The distance to the site's neighbours, maximum gap near the Fermi level and change in volume per atom of germanium-doped crystals that contain arsenic compared

Here we look at 10 germanium-doped crystals that contain arsenic. Their distance to the site's neighbours, maximum gap near the Fermi level and change in volume per atom, given in the table, come from calculations with r2SCAN carried out in GPAW 26.7.0.

| crystal | crystal structure | defect | mean distance to neighbours (Å) | max. gap near the Fermi level (eV) | change in volume (%) |
|---|---|---|---|---|---|
| AlGa3SbAs3 | Pm | Ge-doped, cell of 32 atoms | 2.5434 | 0.2 | 1.0 |
| Al5GaAs6 | Cm | Ge-doped, cell of 36 atoms | 2.4402 | 1.6 | 0.3 |
| Al2AsP | R3m | Ge-doped, cell of 28 atoms | 2.4437 | 1.4 | 0.4 |
| AlGaInAs3 | Cm | Ge-doped, cell of 24 atoms | 2.5388 | 0.2 | 1.2 |
| AlGaSbAs | R3m | Ge-doped, cell of 28 atoms | 2.6397 | 0.3 | 0.9 |
| Al3Ga4As7 | Cm | Ge-doped, cell of 28 atoms | 2.5225 | 1.0 | 1.0 |
| Al2Ga3As5 | R3m | Ge-doped, cell of 30 atoms | 2.5070 | 0.7 | 1.0 |
| AlAs | wurtzite | Ge-doped, cell of 36 atoms | 2.5293 | 0.9 | 0.5 |
| Al2SbAs | R3m | Ge-doped, cell of 28 atoms | 2.4522 | 0.9 | -1.7 |
| AlInAsP | R3m | Ge-doped, cell of 28 atoms | 2.5306 | 1.2 | 0.9 |

Taking the 3 crystals that contain antimony as one group, we find a mean maximum gap near the Fermi level of 0.5 eV, and for all other crystals 1.0 eV. There is a general tendency for the distance to the site's neighbours to be smaller in crystals whose maximum gap near the Fermi level is larger, even if not every pair follows it. Ge-doped AlInAsP and Ge-doped Al2Ga3As5 go against this tendency. Ge-doped AlInAsP has the larger maximum gap near the Fermi level (1.2 eV against 0.7 eV), yet its distance to the site's neighbours is larger: 2.5306 Å against 2.5070 Å.